**Computed values for sheets that contain hafnium: minimum direct gap, electron affinity and ionisation energy**

The following table contains the minimum direct gap, electron affinity and ionisation energy of 13 sheets that contain hafnium. None of the values are measured. They were obtained from calculations with PBE0@PBE in GPAW 26.7.0. The atomic positions and cell shapes were optimized in advance with another method, PBE+D3(BJ).

| crystal | form | minimum direct gap (eV) | electron affinity (eV) | ionisation energy (eV) |
|---|---|---|---|---|
| HfS2 | single layer | 3.836 | 4.4 | 7.2 |
| ZrHfS4 | 3 layers | 2.633 | 4.6 | 7.2 |
| ZrHf2S6 | 2 layers | 2.868 | 4.6 | 7.2 |
| HfNCl | single layer | 4.042 | 3.2 | 7.2 |
| HfPtS4 | 2 layers | 2.624 | 4.7 | 6.9 |
| HfSn2Se6 | single layer | 2.239 | 5.0 | 6.7 |
| ZrHfSe2S2 | 2 layers | 2.117 | 4.6 | 6.6 |
| ZrHf3Se4S4 | single layer | 2.211 | 4.3 | 6.5 |
| ZrHf2Se4S2 | 2 layers | 2.126 | 4.5 | 6.4 |
| Hf2Se3S | single layer | 2.103 | 4.4 | 6.4 |
| Zr3HfSe8 | 2 layers | 1.797 | 4.5 | 6.3 |
| HfSe2 | 4 layers | 3.019 | 4.5 | 6.2 |
| ZrHfSe4 | 2 layers | 1.793 | 4.5 | 6.2 |

Crystals with a higher ionisation energy tend to have a larger minimum direct gap as well, although the relation is not strict. A case that does not fit is that of ZrHfSe2S2 and HfSe2. The ionisation energy is 6.6 eV for ZrHfSe2S2 and 6.2 eV for HfSe2, and the minimum direct gap is 2.117 eV and 3.019 eV, so the crystal with the higher ionisation energy here has the smaller minimum direct gap. The values of minimum direct gap span the interval between ZrHfSe4, at 1.793 eV, and HfNCl, at 4.042 eV.